### Computed band gaps of crystals that contain calcium

This table holds band gaps of 8 crystals that contain calcium. None of it is measured. I calculated everything with PBE+D3(BJ) in Quantum ESPRESSO. The geometries come from an earlier PBEsol relaxation. The mean atomic mass column comes straight from the formula. Band gaps calculated with PBE+D3(BJ) are usually smaller than measured ones.

| crystal | structure | mean atomic mass (u) | band gap (eV) |
|---|---|---|---|
| CaBi2 | Cmcm | 152.68 | 0.00 |
| CaAgAs | P-62m | 74.29 | 0.00 |
| Ca2SbBr | P-6m2 | 70.45 | 1.32 |
| Ca3Ag3AsP2 | P-6 | 64.52 | 0.00 |
| CaAgP | P-62m | 59.64 | 0.00 |
| Ca3SbP | Pmm2 | 54.59 | 0.32 |
| Ba2CaB2O6 | C2/m | 39.30 | 4.29 |
| CaF2 | fluorite | 26.02 | 7.41 |

Crystals that contain silver (3 of them) show a mean band gap of 0.00 eV. The others show 2.67 eV. The mean atomic mass and the band gap tend to move in opposite directions here. Compare Ca2SbBr and CaAgP. The mean atomic mass of Ca2SbBr is higher (70.45 u against 59.64 u), but its band gap, 1.32 eV, is larger than that of CaAgP, 0.00 eV.